# Calculated band gaps of crystals that contain oxygen

For 8 crystals that contain oxygen I computed the band gaps with LDA. The calculations were carried out in FLEUR, and the table summarizes the results. The crystal structures were relaxed beforehand with r2SCAN+D3(BJ). The mean atomic mass is given for reference and comes from the chemical formula, not from any calculation.

```
crystal    structure  mean atomic mass (u)  band gap (eV)
CoO2       CdI2 type                  30.3           0.00
ZnSn5O6         Pmm2                  62.9           0.18
MoO2             R3m                  42.6           0.57
CdSnO2        P4/nmm                  65.8           0.91
BaSrTl4O4       P2/m                 110.6           1.31
SnO             Cmce                  67.4           1.31
SnO           Pmn2_1                  67.4           1.34
SrTl2O2         R-3m                 105.7           1.54
```

- I find the largest band gap for SrTl2O2 (1.54 eV) and the smallest band gap for CoO2 (0.00 eV).
- As a rule, though not without exception, a crystal with a larger band gap also has a higher mean atomic mass here.
- I find a departure from this tendency in SnO (Pmn2_1) and BaSrTl4O4. The band gap is 1.34 eV for SnO (Pmn2_1) and 1.31 eV for BaSrTl4O4, so it is larger for SnO (Pmn2_1), yet the mean atomic mass of SnO (Pmn2_1), 67.4 u, is lower than the 110.6 u of BaSrTl4O4.

Calculations with LDA typically yield band gaps that fall short of experimental values.